Below are the degree of spin polarisation near the Fermi level and maximum atomic spin moment of 8 crystals of two elements. All values come from calculations with rSCAN in VASP 6.6.1. The structures used here come from an earlier relaxation with PBE.

| crystal | degree of spin polarisation (%) | max. spin moment of an atom (μB) |
|---|---|---|
| MnFe3 (P4/mmm) | 34 | 3.0 |
| CoCu3 (P-6m2) | 38 | 1.9 |
| FePd3 (I4/mmm) | 42 | 3.5 |
| CoCu (R-3m) | 49 | 1.9 |
| Co3Rh (Cmmm) | 60 | 2.0 |
| Co3Pd (P-6m2) | 66 | 2.0 |
| Co3Pd (R-3m) | 70 | 2.0 |
| CoPd (R-3m) | 76 | 2.1 |

Of the crystals in the table, CoPd has the highest degree of spin polarisation near the Fermi level (76 %) and MnFe3 has the lowest degree of spin polarisation near the Fermi level (34 %). The maximum atomic spin moment does not rise or fall with the degree of spin polarisation near the Fermi level in any consistent manner here. Averaged over the 4 crystals that contain palladium, the degree of spin polarisation near the Fermi level comes to 64 %, compared with 45 % for the rest.